Below are 7 crystals that contain titanium with their density and volume per atom, each calculated with vdW-DF-C09 using SIESTA.

```
crystal     structure  density (g/cm³)  volume per atom (Å³)
HfTiWN3          Imm2            12.09                 10.35
TiTa            P-6m2            10.89                 17.45
Ba2HfTiO6      P4/mmm             7.32                 13.54
TiAl4Co2Pt       Amm2             7.23                 13.46
Ba2ZrTiO6        P4mm             6.14                 13.78
Ti2GeO6          C222             2.62                 18.62
MgTiS3           P4mm             2.41                 23.19
```

The volume per atom is largest for MgTiS3, with 23.19 Å³, and smallest for HfTiWN3, with 10.35 Å³. On the whole, a larger volume per atom goes with a lower density, but not in every case. The trend does not hold for TiTa and TiAl4Co2Pt. With 17.45 Å³ against 13.46 Å³, TiTa has the larger volume per atom, and still its density, at 10.89 g/cm³, is higher than that of TiAl4Co2Pt, at 7.23 g/cm³. The higher density of TiTa comes from the mass of its atoms. Their average is 114.41 u, against 58.59 u for TiAl4Co2Pt, which more than makes up for the larger volume per atom of TiTa.